# Calculated longitudinal speed of sound, Poisson's ratio, lattice parameter a and elastic constant C12 of crystals of the CsCl type

Here we consider 18 crystals of the CsCl type and report their longitudinal speed of sound, Poisson's ratio, lattice parameter a and elastic constant C12, which were calculated at the PET-OMat-S level with UPET.

```
crystal  longitudinal speed of sound (km/s)  Poisson's ratio  a (Å)  C12 (GPa)
GdZn                                    3.4           0.2569  3.610      38.28
CoSn                                    3.8           0.4293  3.155     103.57
MgAg                                    4.1           0.3031  3.334      53.61
InNi                                    4.2           0.3458  3.147      98.59
TaW                                     4.3           0.3725  3.245     186.32
TaCo                                    4.4           0.3834  3.076     175.32
CoGe                                    4.5           0.4336  2.927     131.17
ZrNi                                    4.6           0.4343  3.206     128.12
FeSn                                    4.6           0.3690  3.137      91.38
ZrZn                                    4.7           0.3362  3.340      93.19
ZnRh                                    5.0           0.3179  3.023     137.75
ScRu                                    5.2           0.3536  3.211      98.25
FeRu                                    5.5           0.2861  2.959     152.69
ScRh                                    5.5           0.2890  3.232      74.37
VFe                                     6.1           0.3788  2.878     184.20
MoSi                                    6.1           0.3593  3.045     168.13
TiFe                                    6.8           0.2815  2.954     101.27
NiB                                     6.8           0.4221  2.513     256.68
```

The elastic constant C12 and the lattice parameter a broadly move in opposite directions: where the elastic constant C12 is higher, the lattice parameter a is usually smaller. Among the departures from this tendency is TaW. Its elastic constant C12 of 186.32 GPa exceeds the 101.27 GPa of TiFe, whereas its lattice parameter a (3.245 Å) is larger than the 2.954 Å found for TiFe.